So we have 7 films that contain iron. For each, the table shows the mean nearest-neighbour distance and surface energy, calculated with EAM. The code was LAMMPS.

| crystal | crystal structure | film | mean nearest-neighbour distance (Å) | surface energy (J/m²) |
|---|---|---|---|---|
| Fe2Co(001) | Fmmm | 11.9 Å | 2.4596 | 1.532 |
| FeCoPd2(110) | Pmmm | 4.4 Å | 2.5562 | 1.631 |
| Fe3Co2(010) | Fmmm | 7.9 Å | 2.4369 | 1.710 |
| FeNiCu(11-20) | P3m1 | 5.0 Å | 2.4606 | 1.810 |
| FePd(11-20) | R-3m | 6.7 Å | 2.5790 | 1.818 |
| FeMo2(001) | Fmmm | 19.3 Å | 2.5741 | 2.413 |
| FeW3(110) | Fm-3m | 4.4 Å | 2.5811 | 2.453 |

For the surface energy, the two ends are FeW3(110) at 2.453 J/m² and Fe2Co(001) at 1.532 J/m². Put the surface energy next to the mean nearest-neighbour distance. Mostly, when one goes up, so does the other. The trend isn't perfect. Compare Fe3Co2(010) with Fe2Co(001). Surface energy: 1.710 J/m² and 1.532 J/m². Mean nearest-neighbour distance: 2.4369 Å and 2.4596 Å. So Fe3Co2(010) has the higher surface energy, but its mean nearest-neighbour distance is smaller. Average the surface energy over the 3 crystals that contain cobalt. You get 1.624 J/m². Over the rest, 2.123 J/m².